# Calculated shear modulus, mean nearest-neighbour distance and transverse speed of sound of crystals of two elements

Calculated values of shear modulus, mean nearest-neighbour distance and transverse speed of sound are given for 6 crystals of two elements. All calculations were carried out in VASP at the N12 level.

```
crystal	structure	shear modulus (GPa)	mean nearest-neighbour distance (Å)	transverse speed of sound (km/s)
BaO	rock salt	37.1	2.750	2.5
PbO	rock salt	38.2	2.598	1.9
SrO	rock salt	59.3	2.563	3.4
SrO	P6_3/mmc	27.9	2.447	2.5
SrO	zinc blende	16.2	2.401	2.0
CaS2	Immm	16.0	2.344	2.5
```

Of all entries, SrO (rock salt) has the highest transverse speed of sound, at 3.4 km/s, and PbO the lowest, at 1.9 km/s. Within this set of crystals, the transverse speed of sound cannot be inferred from the shear modulus, since no clear connection between the two is present.